## Point defects in crystals that contain oxygen: maximum gap near the Fermi level and substitution energy

Here are 11 point defects in crystals that contain oxygen, each with its maximum gap near the Fermi level and substitution energy. The numbers come from calculations with WC, run in SIESTA.

<table>
<tr><th>crystal</th><th>crystal structure</th><th>defect</th><th>max. gap near the Fermi level (eV)</th><th>substitution energy (eV)</th></tr>
<tr><td>WMoO6</td><td>P4mm</td><td>Nb-doped, cell of 32 atoms</td><td>0.374</td><td>-0.9</td></tr>
<tr><td>K2CaC2O6</td><td>R-3m</td><td>Ba-doped, cell of 44 atoms</td><td>4.192</td><td>0.6</td></tr>
<tr><td>LaYNb2O8</td><td>C2</td><td>Ti-doped, cell of 24 atoms</td><td>3.288</td><td>1.5</td></tr>
<tr><td>SnO2</td><td>P4_2/mnm</td><td>In-doped, +3% biaxial strain in the (001) plane, cell of 24 atoms</td><td>0.423</td><td>1.9</td></tr>
<tr><td>LuYTa2O8</td><td>P2</td><td>Ti-doped, cell of 24 atoms</td><td>3.568</td><td>2.1</td></tr>
<tr><td>Cu2O</td><td>Pn-3m</td><td>N-doped, cell of 24 atoms</td><td>0.536</td><td>2.2</td></tr>
<tr><td>NaCNO</td><td>R3m</td><td>P-doped, cell of 32 atoms</td><td>3.418</td><td>2.4</td></tr>
<tr><td>HfTi3O8</td><td>Cmmm</td><td>V-doped, cell of 24 atoms</td><td>1.280</td><td>2.4</td></tr>
<tr><td>YAuO2</td><td>P6_3/mmc</td><td>Al-doped, cell of 32 atoms</td><td>1.815</td><td>2.7</td></tr>
<tr><td>MgZnO2</td><td>R-3m</td><td>N-doped, +2.4% biaxial strain in the (0001) plane, cell of 28 atoms</td><td>1.767</td><td>4.9</td></tr>
<tr><td>SrTiO3</td><td>I4/mcm</td><td>Ni-doped, cell of 40 atoms</td><td>0.560</td><td>8.3</td></tr>
</table>

Knowing the substitution energy of a crystal here says little about its maximum gap near the Fermi level. The substitution energy is highest for Ni-doped SrTiO3 (8.3 eV) and lowest for Nb-doped WMoO6 (-0.9 eV).

Each defect is neutral. Its energy counts atoms as exchanged with the pure elements.